Computed values of density, effective electron mass and refractive index for crystals of space group Fm-3m

Calculations with PBE in VASP were carried out for 13 crystals of space group Fm-3m, and the resulting density, effective electron mass and refractive index are tabulated below.

| crystal | density (g/cm³) | electron mass (mₑ) | long-wavelength refractive index |
|---|---|---|---|
| K2NaAlF6 | 2.86 | 0.54 | 1.402 |
| Cs2NaYCl6 | 3.03 | 1.70 | 1.641 |
| Cs2PdCl6 | 3.31 | 1.11 | 1.769 |
| Li3Sb | 3.37 | 0.36 | 3.191 |
| K2MgZnF6 | 3.42 | 0.53 | 1.473 |
| Cs2NiF6 | 3.89 | 5.10 | 1.508 |
| Cs2PtBr6 | 4.62 | 0.70 | 1.870 |
| YTl2AuCl6 | 4.92 | 0.49 | 1.991 |
| Ba2CaMoO6 | 5.57 | 0.88 | 2.187 |
| LiLaSn2O6 | 5.94 | 0.21 | 2.141 |
| Ba2ZrHfO6 | 7.08 | 0.49 | 2.182 |
| Sr2HfPbO6 | 7.34 | 0.31 | 2.184 |
| TiSnPb2O6 | 8.48 | 0.30 | 2.665 |

A tendency can be seen in the table: where the density is higher, the refractive index is usually higher too. Exceptions do occur. For LiLaSn2O6, a density of 5.94 g/cm³ is found together with a refractive index of 2.141, and for Li3Sb, a density of 3.37 g/cm³ together with a refractive index of 3.191. Thus LiLaSn2O6 has the higher density, but its refractive index is lower.

The highest refractive index in the table is found for Li3Sb, at 3.191, and the lowest refractive index for K2NaAlF6, at 1.402. The 3 crystals that contain fluorine have a mean refractive index of 1.461, whereas the mean for the others is 2.182.